Calculated mean nearest-neighbour distance and formation energy for crystals that contain mercury

The table below lists the mean nearest-neighbour distance and formation energy of 9 crystals that contain mercury, all calculated with PBEsol+D3(BJ) in SIESTA.

| crystal | structure | mean nearest-neighbour distance (Å) | formation energy (eV/atom) |
|---|---|---|---|
| HgCdTe2 | P3m1 | 2.79 | -0.119 |
| Mg3BeHg3Te7 | R3m | 2.71 | -0.309 |
| Cd4HgSe5 | I-4m2 | 2.63 | -0.419 |
| MgHg3Se2S2 | R3m | 2.55 | -0.523 |
| Cd2Hg6SeS7 | Cm | 2.53 | -0.399 |
| MgHgS2 | I-42d | 2.46 | -0.933 |
| Cu2HgSnSe4 | I-4 | 2.45 | -0.137 |
| Zn2HgSeS2 | Cm | 2.34 | -0.634 |
| ZnHgF4 | Cmmm | 2.06 | -1.942 |

When we compare the mean nearest-neighbour distance with the formation energy, we see that a larger mean nearest-neighbour distance usually comes with a higher formation energy. One case that goes against this is Cd4HgSe5 compared with Cu2HgSnSe4. With a mean nearest-neighbour distance of 2.63 Å against 2.45 Å, Cd4HgSe5 has the larger mean nearest-neighbour distance, but its formation energy of -0.419 eV/atom is lower than the -0.137 eV/atom of Cu2HgSnSe4. MgHgS2 and Cu2HgSnSe4 have nearly the same mean nearest-neighbour distance (2.46 Å and 2.45 Å), but their formation energies are clearly different (-0.933 eV/atom and -0.137 eV/atom).